Here we consider 7 point defects in crystals that contain rhodium and report their maximum atomic spin moment, density of states near the Fermi level and distance to the site's neighbours, which were calculated at the PBEsol level with the unnamed code.

| crystal | crystal structure | defect | max. spin moment of an atom (μB) | DOS within 0.4 eV of the Fermi level (states/eV per atom) | mean distance to neighbours (Å) |
|---|---|---|---|---|---|
| PtRh | R-3m | 25% Ni | 0.931 | 1.5 | 2.6910 |
| MnAl2FeRh4 | P4/mmm | Mg-doped, cell of 32 atoms | 3.598 | 0.5 | 2.6172 |
| Ta4Co6CuRh | Cm | 16.7% Fe | 1.499 | 1.2 | 2.5783 |
| TaAl5Rh4 | P4/mmm | Co-doped, cell of 40 atoms | 1.758 | 0.4 | 2.5699 |
| Cr3Rh | Pm-3n | Co-doped, cell of 32 atoms | 0.874 | 1.4 | 2.4811 |
| Rh3Se8 | R-3 | Ni-doped, cell of 33 atoms | 0.183 | 0.3 | 2.4415 |
| MgRhF6 | R-3 | Sb-doped, cell of 32 atoms | 0.399 | 0.5 | 1.9004 |

On the whole, the maximum atomic spin moment is larger where the distance to the site's neighbours is larger, although the trend is not strict. An example of an exception is provided by PtRh with 25% Ni and Co-doped TaAl5Rh4. The distance to the site's neighbours is larger for PtRh with 25% Ni (2.6910 Å) than for Co-doped TaAl5Rh4 (2.5699 Å), but the maximum atomic spin moment is smaller for PtRh with 25% Ni, at 0.931 μB against 1.758 μB.